The maximum atomic spin moment and maximum gap near the Fermi level given here for 7 point defects in crystals that contain cadmium are calculated values (HSE06, VASP 6.6.1). All crystal structures were relaxed beforehand with r2SCAN.

| crystal | crystal structure | defect | max. spin moment of an atom (μB) | max. gap near the Fermi level (eV) |
|---|---|---|---|---|
| CdHClO | P6_3mc | P-doped, cell of 32 atoms | 0.333 | 2.169 |
| Cd2Si2As3P | C2 | Ge-doped, cell of 32 atoms | 0.245 | 0.864 |
| Cr2CdSe4 | spinel | Cd-on-Cr antisite, cell of 28 atoms | 3.181 | 0.749 |
| CdHgS2 | R3m | As-doped, cell of 28 atoms | 0.174 | 0.563 |
| CdSe | wurtzite | 5.56% Ti | 1.578 | 1.276 |
| CdCu2SiS4 | Pmn2_1 | As-doped, cell of 32 atoms | 0.216 | 1.314 |
| Ba2CdWO6 | Fm-3m | Ba vacancy, cell of 29 atoms | 0.541 | 3.304 |

With 3.304 eV, the maximum gap near the Fermi level of the Ba vacancy in Ba2CdWO6 is the largest in the set. With 0.563 eV, that of As-doped CdHgS2 is the smallest. The data give no indication of a systematic dependence of the maximum atomic spin moment on the maximum gap near the Fermi level.